Table of distance to the site's neighbours, substitution energy and density of states near the Fermi level, point defects in crystals that contain antimony

The table below lists the distance to the site's neighbours, substitution energy and density of states near the Fermi level of 9 point defects in crystals that contain antimony, calculated with PBEsol in VASP.

```
crystal    crystal structure                      defect  mean distance to neighbours (Å)  substitution energy (eV)  DOS within 0.4 eV of the Fermi level (states/eV per atom)
In2SbP                   R3m  Cd-doped, cell of 28 atoms                            2.678                      0.40                                                       0.13
PtSb2                   Pa-3  Ir-doped, cell of 24 atoms                            2.638                      0.47                                                       0.22
AlGaSbP                  R3m  As-doped, cell of 28 atoms                            2.520                      0.00                                                       0.05
ZnNiSb          half-Heusler  Ag-doped, cell of 24 atoms                            2.694                      1.10                                                       0.34
AlInSbP                  R3m  Se-doped, cell of 28 atoms                            2.715                      0.10                                                       0.16
YSb                rock salt  As-doped, cell of 32 atoms                            2.957                     −0.57                                                       0.17
SrMgCuSb2               P3m1  Te-doped, cell of 30 atoms                            2.932                     −1.39                                                       0.37
TiSb2                 I4/mcm  Ga-doped, cell of 24 atoms                            2.886                      0.52                                                       0.46
CaZn2Sb2               P-3m1  Si-doped, cell of 30 atoms                            2.449                      0.63                                                       0.11
```

The largest distance to the site's neighbours in the table belongs to As-doped YSb, at 2.957 Å. The smallest belongs to Si-doped CaZn2Sb2, at 2.449 Å. A larger distance to the site's neighbours generally goes together with a higher density of states near the Fermi level in this table.

The tendency does not hold for Se-doped AlInSbP and Ir-doped PtSb2. Although the distance to the site's neighbours of Se-doped AlInSbP is larger (2.715 Å, compared with 2.638 Å), its density of states near the Fermi level of 0.16 states/eV per atom is lower than the 0.22 states/eV per atom of Ir-doped PtSb2. For Cd-doped In2SbP and Ag-doped ZnNiSb the distance to the site's neighbours is 2.678 Å and 2.694 Å, nearly equal, whereas the density of states near the Fermi level is clearly different, 0.13 states/eV per atom and 0.34 states/eV per atom.